Crystals of two elements: elastic constant C12, elastic constant C11 and volume per atom

The following table collects the calculated elastic constant C12, elastic constant C11 and volume per atom of 18 crystals of two elements. The calculations were carried out in UPET at the PET-OMAD-S level.

```
crystal    structure  C12 (GPa)  C11 (GPa)  volume per atom (Å³)
Ru3O           P-31c     191.55        534                12.104
MoN2        P6_3/mmc     187.91        481                 9.295
Si3C5          P-43m     117.78        462                 9.125
Ru3W            R-3m     293.91        460                14.160
TaNi3         I4/mmm     191.42        326                11.898
ZrBe12        I4/mmm       0.16        323                 8.958
AgPt           P-3m1     147.16        311                15.656
V2Pd          P4/nmm     159.83        242                13.521
SnC         wurtzite      81.99        234                15.944
InN      zinc blende     110.90        170                15.538
Al3Cu         P4/mmm      67.98        145                14.590
Te3Se5         Pm-3m      39.09        131                25.027
Al7Ga         P4/mmm      53.07        121                16.249
MgS         wurtzite      47.64         79                22.536
CuI         wurtzite      39.13         69                26.421
AgI        rock salt      29.22         69                26.814
TlCl       rock salt       9.03         50                31.712
SrMg2       P6_3/mmc      16.99         42                30.421
```

With respect to the volume per atom, the extremes are TlCl at 31.712 Å³ and ZrBe12 at 8.958 Å³. The volume per atom and the elastic constant C11 tend to move in opposite directions across the table. An exception is Ru3O compared with ZrBe12. Although Ru3O has the larger volume per atom, 12.104 Å³ against 8.958 Å³, its elastic constant C11 of 534 GPa is higher than the 323 GPa of ZrBe12. For Ru3O and TaNi3, nearly equal values of volume per atom (12.104 Å³, 11.898 Å³) are accompanied by clearly different values of elastic constant C11 (534 GPa, 326 GPa).